Computed formation energy and maximum atomic spin moment in crystals that contain chlorine

Calculations with PBEsol, performed in VASP, provide the formation energy and maximum atomic spin moment of the 6 crystals that contain chlorine gathered in the following table. The column for mean atomic mass is derived from the chemical formula rather than from the calculations.

| crystal | structure | mean atomic mass (u) | formation energy (eV/atom) | max. spin moment of an atom (μB) |
|---|---|---|---|---|
| CrP4H12ICl2 | C2/m | 19.3 | −0.26 | 2.6 |
| CuPb2H4BrClO4 | P4mm | 50.9 | −1.06 | 0.6 |
| CsCoCl3 | R-3m | 59.6 | −1.20 | 2.5 |
| Li2NiCl4 | Cmmm | 30.6 | −1.35 | 1.4 |
| Rb3CrCl6 | I4/mmm | 52.1 | −1.61 | 2.8 |
| Eu2Cl3F | Pn-3m | 71.5 | −2.65 | 6.7 |

A higher mean atomic mass generally goes along with a lower formation energy in this set. Among the departures from this tendency is CuPb2H4BrClO4. Its mean atomic mass of 50.9 u exceeds the 30.6 u of Li2NiCl4, whereas its formation energy (−1.06 eV/atom) is higher than the −1.35 eV/atom found for Li2NiCl4.